# Computed volume per atom and density of crystals of two elements

The table lists volume per atom and density for 18 crystals of two elements, calculated at the PW91 level with VASP 6.6.1. The mean atomic mass is not a calculated result but follows from the formula.

| crystal | structure | volume per atom (Å³) | mean atomic mass (u) | density (g/cm³) |
|---|---|---|---|---|
| MgTe | wurtzite | 34.4 | 75.95 | 3.66 |
| LaTe | rock salt | 34.1 | 133.25 | 6.48 |
| GaSb | zinc blende | 30.0 | 95.74 | 5.30 |
| InAs | zinc blende | 29.6 | 94.87 | 5.32 |
| AlCl | rock salt | 28.1 | 31.22 | 1.84 |
| MoTe2 | P6_3/mmc | 27.4 | 117.05 | 7.09 |
| InP | zinc blende | 26.4 | 72.90 | 4.58 |
| BeTe | zinc blende | 22.8 | 68.31 | 4.98 |
| GaF | zinc blende | 22.6 | 44.36 | 3.26 |
| GaP | zinc blende | 20.8 | 50.35 | 4.01 |
| ZnS | wurtzite | 20.2 | 48.72 | 4.01 |
| ZnS | zinc blende | 20.2 | 48.72 | 4.01 |
| ScGa3 | Cu3Au type | 17.6 | 63.53 | 6.00 |
| PbO2 | P4_2/mnm | 14.8 | 79.73 | 8.94 |
| LiPd | WC type | 14.1 | 56.68 | 6.67 |
| BAs | zinc blende | 14.0 | 42.87 | 5.09 |
| CuPt | P4/nmm | 13.9 | 129.31 | 15.40 |
| WC | WC type | 10.6 | 97.93 | 15.34 |

Where the mean atomic mass is higher, the density is mostly higher too. Compare MgTe with BAs: the mean atomic mass is 75.95 u against 42.87 u, while the density is 3.66 g/cm³ against 5.09 g/cm³, so the density of MgTe is lower despite its higher mean atomic mass. The lower density of MgTe compared with BAs comes from looser packing, not from lighter atoms. The volume per atom is 34.4 Å³ against 14.0 Å³, which outweighs the heavier atoms of MgTe. The density ranges from 1.84 g/cm³ for AlCl to 15.40 g/cm³ for CuPt.